The table lists maximum shift of a host atom, defect formation energy and outward shift of the neighbours for 8 silicon vacancies in crystals that contain germanium. All values were calculated with PET-OMAD-S in UPET.

| crystal | crystal structure | defect | max. shift of a host atom (Å) | defect formation energy (eV) | mean outward shift of neighbours (Å) |
|---|---|---|---|---|---|
| Si5GeSnC | Cm | Si vacancy (site 4 of 5), cell of 31 atoms | 0.90 | 0.782 | -0.50 |
| SiGe | Iba2 | Si vacancy, cell of 31 atoms | 0.97 | 1.176 | -0.36 |
| Si2Ge5C | P3m1 | Si vacancy (next to 4 Ge), −0.5% biaxial strain in the (0001) plane, cell of 31 atoms | 0.48 | 1.644 | -0.31 |
| Si5Ge3 | Amm2 | Si vacancy (site 3 of 4), +1% biaxial strain in the (100) plane, cell of 31 atoms | 0.62 | 2.804 | -0.31 |
| W2MoSi4Ge2 | Imm2 | Si vacancy (next to 4 Ge, 1 Mo, 1 Si and 4 W), cell of 26 atoms | 0.17 | 1.891 | -0.01 |
| Pd4SiGe | P-6 | Si vacancy (site 1 of 2), cell of 35 atoms | 0.13 | 2.778 | 0.00 |
| NbWSi3Ge | Amm2 | Si vacancy (next to 3 Ge, 3 Nb, 2 Si and 2 W), cell of 35 atoms | 0.13 | 2.327 | 0.00 |
| Pd3PtSiGe3 | Pm | Si vacancy, cell of 31 atoms | 0.16 | 1.526 | 0.09 |

Crystals with a larger outward shift of the neighbours mostly have a smaller maximum shift of a host atom. One exception is the Si vacancy in Pd3PtSiGe3 against the Si vacancy in Pd4SiGe. The Si vacancy in Pd3PtSiGe3 has the larger outward shift of the neighbours (0.09 Å against 0.00 Å), but its maximum shift of a host atom is larger: 0.16 Å against 0.13 Å.